Using PET-OMAD-S in UPET, I worked out the Debye temperature, maximum zone-centre phonon frequency without LO shift, longitudinal speed of sound and shear modulus for 16 crystals of three elements, and these calculated values make up the table below.

| crystal | elastic Debye temperature (K) | max. phonon at Γ, no LO shift (cm⁻¹) | longitudinal speed of sound (km/s) | shear modulus (GPa) |
|---|---|---|---|---|
| PdBiSe (P2_13) | 209.0 | 178.6 | 3.62 | 30 |
| Ba5Se4S (Immm) | 209.6 | 188.2 | 3.69 | 21 |
| Ga3InSb4 (R3m) | 218.5 | 209.9 | 3.71 | 24 |
| Ca2AgPd2 (Immm) | 240.1 | 219.5 | 4.04 | 25 |
| TaWMo2 (P2/m) | 329.1 | 237.6 | 5.04 | 89 |
| TiNbMo2 (Cmmm) | 314.6 | 237.6 | 5.34 | 48 |
| Ca2AsCl (R-3m) | 315.0 | 239.3 | 4.70 | 25 |
| K2Bi4S7 (C2/c) | 137.7 | 310.8 | 2.46 | 8 |
| TiTaRe2 (Pmmm) | 313.4 | 315.5 | 4.74 | 88 |
| LiCdSn (P6_3/mmc) | 184.7 | 321.6 | 3.43 | 14 |
| In2Pt8P (P4/mmm) | 247.5 | 332.1 | 4.08 | 60 |
| CoSbS (P2_13) | 448.2 | 345.3 | 5.73 | 87 |
| MoAsP (Cmc2_1) | 484.6 | 418.9 | 6.37 | 96 |
| NaBe2Ge2 (P4/nmm) | 412.8 | 545.7 | 5.42 | 39 |
| ScInN2 (Pna2_1) | 387.6 | 605.4 | 6.06 | 42 |
| Ni2HN (P-4m2) | 492.7 | 1439.7 | 6.09 | 60 |

- The Debye temperature ranges from 137.7 K for K2Bi4S7 up to 492.7 K for Ni2HN.
- On the whole, crystals with a higher Debye temperature also have a higher longitudinal speed of sound, although the pattern is not perfect.
- TaWMo2 goes against this. Its Debye temperature is higher than that of TiNbMo2 (329.1 K against 314.6 K), yet its longitudinal speed of sound is lower (5.04 km/s against 5.34 km/s).